Using GPAW 26.7.0 with HSE06@PBE, band gaps were calculated for 13 crystals that contain hydrogen. The table gives the results. All calculations start from structures relaxed with PBE. The mean atomic mass is not a calculated result. It follows directly from the formula.

| crystal | mean atomic mass (u) | band gap (eV) |
|---|---|---|
| MgZnH4Se2O10 (P-1) | 23 | 5.03 |
| Rb2HCl (P4/mbm) | 52 | 4.29 |
| SrCaH4 (Pmn2_1) | 22 | 4.04 |
| Li2HCl (P4/mbm) | 13 | 3.81 |
| Rb5H4Cl (I4/mmm) | 47 | 3.78 |
| NaLiPtH4 (I-4m2) | 33 | 3.24 |
| NaAlH4 (I-4m2) | 9 | 3.19 |
| HfMoH2O6 (R-3) | 37 | 3.16 |
| RbNaH2 (P4/mmm) | 28 | 2.99 |
| SrH2 (fluorite) | 30 | 1.82 |
| Li4AsH (I4_1/a) | 17 | 1.57 |
| GaH3 (Fd-3m) | 18 | 1.11 |
| Mg2InTlH6 (P4/mmm) | 37 | 0.61 |

Between Mg2InTlH6 (0.61 eV) and MgZnH4Se2O10 (5.03 eV) lies the whole spread of band gap in this table. Plotted against each other, band gap and mean atomic mass show no clear pattern for these crystals.